### Crystals that contain nickel compared by mean nearest-neighbour distance and density

This entry covers 9 crystals that contain nickel. Their mean nearest-neighbour distance and density were calculated with PET-OMat-S, using UPET 0.3.1. Unlike the other columns, the mean atomic mass follows directly from the formula.

```
crystal       structure  mean nearest-neighbour distance (Å)  mean atomic mass (u)  density (g/cm³)
Al5Ni2Cu3        P4/mmm                                2.527                 44.29             5.80
FeNi3            I4/mmm                                2.495                 57.98             8.77
Ni3Sn              Pmmn                                2.563                 73.70             9.48
MnAl5Co2NiPt         Pm                                2.495                 56.15             7.46
Al6CoNiRu          P3m1                                2.458                 42.29             4.46
Ni2Si              Pnma                                2.320                 48.49             7.35
Ni4PtRuSi6        I-42m                                2.336                 58.29             7.05
Al4Co2NiAg         Pmmm                                2.504                 49.04             6.30
Ti2Ni2SiGe          R3m                                2.411                 52.31             5.87
```

Ni3Sn has the largest mean nearest-neighbour distance in the table, at 2.563 Å. Ni2Si has the smallest, at 2.320 Å. Knowing the mean nearest-neighbour distance of a crystal in this table says little about its density.

These results do not settle whether each crystal can be made. Some are purely theoretical.